We calculated the mean nearest-neighbour distance, formation energy and density of 7 crystals that contain silicon with PET-OMat-S in UPET. The table collects the results.

\begin{tabular}{lrrrr}
\hline
crystal & structure & mean nearest-neighbour distance (Å) & formation energy (eV/atom) & density (g/cm³) \\
\hline
Ti3TaSi8 & C222 & 2.5420 & -0.54 & 5.319 \\
ZrTi7Si8 & Amm2 & 2.6062 & -0.54 & 4.409 \\
HfVSi4 & Amm2 & 2.5151 & -0.40 & 6.406 \\
NiPdRu6Si4 & Pm & 2.4472 & -0.40 & 9.314 \\
Mo6SiGe & F4\_132 & 2.5375 & -0.25 & 9.379 \\
Co2RuSi & Heusler & 2.4938 & -0.04 & 8.590 \\
RuSi & zinc blende & 2.3034 & 0.30 & 5.699 \\
\hline
\end{tabular}

Crystals with a larger mean nearest-neighbour distance tend to have a lower formation energy. Mo6SiGe runs against this tendency: its mean nearest-neighbour distance is larger than that of NiPdRu6Si4 (2.5375 Å vs. 2.4472 Å), but its formation energy is higher (-0.25 eV/atom vs. -0.40 eV/atom).